### Estimated Vickers hardness, volume per atom and elastic constant C44 in crystals with the zinc-blende structure

The table lists estimated Vickers hardness, volume per atom and elastic constant C44 for 10 crystals with the zinc-blende structure. All values were calculated with PBE+D3(BJ) in GPAW.

```
crystal  estimated Vickers hardness (GPa)  volume per atom (Å³)  C44 (GPa)
InSb                                  3.0                 34.64         27
InAs                                  3.8                 28.42         34
AlSb                                  4.5                 28.98         38
GaSb                                  4.6                 28.75         39
InP                                   4.8                 25.49         43
AlAs                                  6.1                 22.82         53
GaAs                                  6.2                 23.17         53
AlP                                   7.1                 20.31         62
GaP                                   7.6                 20.66         65
GaN                                  14.7                 11.95        141
```

Elastic constant C44 and volume per atom tend to move in opposite directions. A higher elastic constant C44 usually comes with a smaller volume per atom. The tendency does not always hold. For AlSb, the elastic constant C44 is higher than for InAs (38 GPa against 34 GPa), and still its volume per atom is larger (28.98 Å³ against 28.42 Å³).